The elastic constant C11, elastic constant C12 and lattice parameter a shown here were calculated for 11 crystals with the antifluorite structure with the unnamed plane-wave code at the r2SCAN level. Unlike the other values, the mean atomic mass comes directly from the formula.

```
crystal,C11 (GPa),C12 (GPa),mean atomic mass (u),a (Å)
Mg2C,300.2,-2.7,20.21,5.422
Rb2O,63.4,10.3,62.31,6.749
Ca2Ge,87.5,13.4,50.93,7.172
K2O,67.4,15.0,31.40,6.364
Mg2Ge,124.2,21.5,40.41,6.367
Mg2Si,128.2,23.2,25.56,6.338
Mg2Sn,87.9,25.1,55.77,6.761
Cd2Ge,71.6,47.8,99.15,6.530
Zn2Ge,92.7,64.9,67.80,5.962
Ga2Au,100.0,78.2,112.14,6.102
Cu2Pt,137.8,142.8,107.39,5.737
```

Ca2Ge has the largest lattice parameter a in the table (7.172 Å), and Mg2C has the smallest lattice parameter a (5.422 Å). Most crystals with a higher elastic constant C11 have a smaller lattice parameter a, with some exceptions. Mg2Sn and K2O go against this. Mg2Sn has the higher elastic constant C11 (87.9 GPa against 67.4 GPa), yet its lattice parameter a, 6.761 Å, is larger than that of K2O, 6.364 Å. A further case is Ca2Ge against Rb2O. Although Ca2Ge has the higher elastic constant C11 (87.5 GPa versus 63.4 GPa), its lattice parameter a is larger, at 7.172 Å compared with 6.749 Å for Rb2O. The series Mg2C 5.422 Å, Mg2Si 6.338 Å, Mg2Ge 6.367 Å, Mg2Sn 6.761 Å replaces one element by the one below it in its group, and the lattice parameter a increases every time.